## Density, density of states near the Fermi level, lattice parameter a and Fermi velocity in a set of crystals of space group F-43m that contain gold

Listed here are 10 crystals of space group F-43m that contain gold together with their density, density of states near the Fermi level, lattice parameter a and Fermi velocity. The values come from PBE calculations run in SIESTA. These results say nothing about whether each crystal can actually be made. Some are known only from calculations.

```
crystal   density (g/cm³)  DOS within 0.2 eV of the Fermi level (states/eV per atom)   a (Å)  mean Fermi velocity (×10⁵ m/s)
LuYAuOs             13.11                                                        0.5  6.9089                             6.6
NiCuAuSn            11.46                                                        0.5  6.3322                             6.2
ScHfGaAu            10.46                                                        1.3  6.7766                             2.1
LuScGaAu             9.72                                                        0.6  6.9269                             3.8
LaCdCuAu             9.60                                                        0.9  7.0742                             4.4
Li2TlAu              9.40                                                        0.3  6.6448                            10.2
MgAgAuSn             9.24                                                        0.3  6.8541                             8.8
Li2GaAu              7.66                                                        0.3  6.2414                            10.4
Li2AuGe              7.66                                                        0.3  6.2643                             9.7
LiMgAuSn             7.61                                                        0.2  6.7164                             8.6
```

As a rule, the lattice parameter a is smaller where the Fermi velocity is higher, though the trend is not strict. For MgAgAuSn and NiCuAuSn, the relation is reversed. The Fermi velocity of MgAgAuSn is higher (8.8 ×10⁵ m/s against 6.2 ×10⁵ m/s), but its lattice parameter a is larger (6.8541 Å against 6.3322 Å).